**Band gap and density for crystals of space group Cc**

This page gathers band gap and density for 10 crystals of space group Cc. None of these numbers are measured. They come from PBE calculations run in VASP.

| crystal | band gap (eV) | density (g/cm³) |
|---|---|---|
| AlP3O9 | 5.6 | 2.772 |
| GaP3O9 | 4.8 | 3.119 |
| InP3O9 | 4.4 | 3.228 |
| Ca2YNbO6 | 3.5 | 3.878 |
| Ga2PbO4 | 3.4 | 6.141 |
| YNbZn2O6 | 3.3 | 5.007 |
| InAgTeS | 0.2 | 5.339 |
| Si3Ge | 0.0 | 3.396 |
| PdPt3Si2Ge2 | 0.0 | 11.540 |
| VWO5 | 0.0 | 6.561 |

In the series AlP3O9 5.6 eV, GaP3O9 4.8 eV, InP3O9 4.4 eV, only one element changes, moving down a group, and the band gap decreases every time. On the whole, a higher density goes with a smaller band gap in this table. Expect some exceptions.

An example that breaks the pattern: Ga2PbO4 (density 6.141 g/cm³, band gap 3.4 eV) and Si3Ge (density 3.396 g/cm³, band gap 0.0 eV). Although the density of Ga2PbO4 is higher, its band gap is larger. The mean band gap is 3.6 eV for the 7 crystals that contain oxygen and 0.1 eV for all others.

Measured band gaps are usually larger than those calculated with PBE. Whether all of these crystals can be made is not something these calculations answer. Some of them exist only on paper so far.